We used VASP with r2SCANh to calculate the band gaps of 10 crystals of three elements, and the table summarizes what came out. Each structure was first relaxed with PBEsol, and these calculations started from the result. Unlike the other columns, the mean atomic mass comes straight from the chemical formula and was not calculated.

| crystal | structure | band gap (eV) | mean atomic mass (u) |
|---|---|---|---|
| TiSnO3 | R-3 | 1.91 | 42.9 |
| ZnCd2Se3 | P3m1 | 1.73 | 87.9 |
| LaInO3 | R-3c | 4.50 | 60.3 |
| TeH2O3 | P1 | 4.67 | 29.6 |
| GaInSb2 | P3m1 | 0.20 | 107.0 |
| NaMnO2 | P-1 | 3.18 | 27.5 |
| Zn3Te2Se | C222 | 2.25 | 88.4 |
| HfSnO4 | P-4m2 | 3.29 | 60.2 |
| Ca3SbAs | Pm-3m | 1.42 | 63.4 |
| Ga3AlN4 | P3m1 | 3.54 | 36.5 |

The mean atomic mass tends to run against the band gap, being lower for most crystals whose band gap is larger. A counterexample is LaInO3, whose band gap (4.50 eV) is larger than that of NaMnO2 (3.18 eV) but whose mean atomic mass (60.3 u) is higher than the value for NaMnO2 (27.5 u). Averaged over the 5 crystals that contain oxygen, the band gap is 3.51 eV, whereas the remaining crystals average 1.83 eV. The largest band gap in the table belongs to TeH2O3, at 4.67 eV, while GaInSb2 has the smallest, at 0.20 eV.